**Point defects in crystals that contain silicon: distance to the site's neighbours and change in volume per atom**

This table contains distance to the site's neighbours and change in volume per atom of 12 point defects in crystals that contain silicon. The values come from MACE-MPA-0 calculations run in MACE 0.3.16.

| crystal | crystal structure | defect | mean distance to neighbours (Å) | change in volume (%) |
|---|---|---|---|---|
| Si5GeN8 | I-4 | 20% In | 2.0832 | 10.684 |
| Mg4SiGeO8 | P3m1 | 25% Ag | 2.3956 | 7.603 |
| Si3Ge3N8 | C2 | 12.5% O | 1.9210 | 2.507 |
| Si5Ge | Pm | 10% Ga | 2.4133 | 1.698 |
| Si5Ge3 | Cmm2 | 10% Ga | 2.4091 | 1.194 |
| Si3Ge2C | Cm | 25% B | 2.0333 | 1.036 |
| SiGe3 | P-4m2 | As-doped, cell of 32 atoms | 2.5136 | 0.354 |
| V3Co2NiSi3 | P3m1 | Mn-doped, cell of 36 atoms | 2.3639 | 0.141 |
| SiGe | I-4m2 | 16.7% As | 2.4689 | −0.318 |
| ZrTiSi4 | Amm2 | 20% Sc | 2.7788 | −0.411 |
| RuSi | P2_13 | Ni-doped, cell of 32 atoms | 2.6664 | −1.092 |
| BaSi2 | CdI2 type | 16.7% Sc | 3.0327 | −5.280 |

A larger change in volume per atom mostly goes with a smaller distance to the site's neighbours in this table. The tendency does not hold for Mg4SiGeO8 with 25% Ag compared with Si3Ge2C with 25% B. With change in volume per atom values of 7.603 % and 1.036 %, their distances to the site's neighbours are 2.3956 Å and 2.0333 Å, so the distance to the site's neighbours of Mg4SiGeO8 with 25% Ag is larger. The change in volume per atom ranges from −5.280 % for BaSi2 with 16.7% Sc to 10.684 % for Si5GeN8 with 20% In. The mean change in volume per atom is 3.095 % among the 8 crystals that contain germanium and −1.661 % among the rest.